The table lists minimum direct gaps for 9 crystals of space group Pmm2 that contain oxygen, calculated with HSE06@PBE in GPAW. Structures had been relaxed with PBE before these calculations. Unlike the other columns, mean atomic mass needs no calculation beyond the formula.

| crystal | minimum direct gap (eV) | mean atomic mass (u) |
|---|---|---|
| KLaZr2O6 | 5.6 | 46 |
| Ta2O5 | 4.4 | 63 |
| Li2TaNbO6 | 4.0 | 38 |
| Sr2ZrHfO6 | 5.7 | 54 |
| LaTaPb2O6 | 3.2 | 83 |
| CaZr2SnO6 | 4.2 | 44 |
| ZrHf3O8 | 6.5 | 63 |
| W3MoO12 | 2.0 | 52 |
| MgCd2SnO4 | 2.5 | 54 |

In this table the mean atomic mass and the minimum direct gap show no clear relation. The 4 crystals that contain zirconium have a mean minimum direct gap of 5.5 eV, the others one of 3.2 eV.